Calculated minimum direct gap and electron affinity of films that contain aluminium

This table gives calculated values of minimum direct gap and electron affinity for 14 films that contain aluminium. The calculations were done with r2SCAN in VASP.

```
crystal,crystal structure,film,minimum direct gap (eV),electron affinity (eV)
AlN(10-10),wurtzite,13.5 Å,3.35,2.6
AlGa2N3(100),Cmc2_1,14.2 Å,2.77,3.4
AlIn2SbP2(010),Imm2,4.3 Å,1.25,3.4
AlGa3As2P2(010),Cm,3.9 Å,2.33,3.6
Al2PN(11-20),P3m1,5.2 Å,2.05,3.7
AlInSbP(11-20),R3m,8.6 Å,1.47,3.9
Al3GaO6(11-20),R-3,9.8 Å,4.10,4.0
Al4Sb2AsP(010),Cm,8.3 Å,1.48,4.1
Al2SbP(110),–,"9 Å, P at the surface",1.05,4.2
AlGa2As3(11-20),P3m1,10.0 Å,1.49,4.2
AlSb(110),zinc blende,10.9 Å,1.46,4.3
Al7Sb2As5(110),–,"14 Å, Sb at the surface",1.28,4.4
Al2In3As3P2(010),Cm,6.2 Å,1.11,4.6
Al4SbAsP2(11-20),R3m,6.1 Å,0.33,5.0
```

The largest electron affinity in this table is that of Al4SbAsP2(11-20), 5.0 eV, while the smallest is that of AlN(10-10), 2.6 eV. In most cases, a crystal whose minimum direct gap is larger has a smaller electron affinity. Compare AlGa2As3(11-20) with AlIn2SbP2(010). Although AlGa2As3(11-20) has the larger minimum direct gap of the two (1.49 eV and 1.25 eV), its electron affinity of 4.2 eV is larger than the 3.4 eV of AlIn2SbP2(010).